In the following table I have gathered the minimum direct gap, ionisation energy and electron affinity of 17 films with (11-20) faces that contain nitrogen, which were obtained from PBEsol calculations carried out in VASP 6.6.1. Before these calculations, the structures of the crystals had been relaxed with a different method, PBE.

```
crystal           crystal structure                     film  minimum direct gap (eV)  ionisation energy (eV)  electron affinity (eV)
YAlN2(11-20)                    R3m                    3.4 Å                      1.5                     3.3                    1.99
YScInN3(11-20)                 P3m1                   10.1 Å                      1.0                     3.7                    2.77
YAl6In2N9(11-20)                  –   10 Å, Y at the surface                      1.5                     4.1                    2.63
ScInN2(11-20)                  R-3m                    9.9 Å                      0.4                     4.3                    3.95
ScAlN2(11-20)                  P3m1                    6.7 Å                      2.2                     4.4                    2.19
YAl2InN4(11-20)                P3m1                    8.5 Å                      1.3                     4.4                    3.14
B2PN(11-20)                    P3m1                    8.7 Å                      0.9                     4.7                    3.97
AlBPN(11-20)                   P3m1                   11.1 Å                      1.5                     5.0                    3.54
In2PN(11-20)                   P3m1                    9.7 Å                      0.4                     5.1                    4.79
InN(11-20)                 wurtzite                    5.3 Å                      0.3                     5.2                    4.89
Al2InN3(11-20)                    –  10 Å, In at the surface                      1.1                     5.3                    4.18
InAlN2(11-20)                  P3m1                   10.0 Å                      1.0                     5.3                    4.38
Ga2PN(11-20)                   P3m1                    7.1 Å                      1.0                     5.4                    4.38
ZnGeN2(11-20)                   R3m                    9.7 Å                      0.3                     5.4                    5.12
Al2PN(11-20)                   P3m1                    5.2 Å                      1.6                     5.4                    4.06
AlN(11-20)                 wurtzite                    6.3 Å                      2.7                     5.9                    3.18
BN(11-20)                  wurtzite                    6.4 Å                      3.9                     6.5                    2.99
```

A mean minimum direct gap of 2.1 eV is found for the 3 crystals that contain boron, against 1.2 eV for all the others. There is a tendency in the table for a larger minimum direct gap to go together with a smaller electron affinity, even if not every crystal fits it. Not all crystals fit this pattern, as the case of Al2PN(11-20) and YScInN3(11-20) shows: the minimum direct gap of Al2PN(11-20) is larger (1.6 eV against 1.0 eV), while its electron affinity is larger (4.06 eV against 2.77 eV).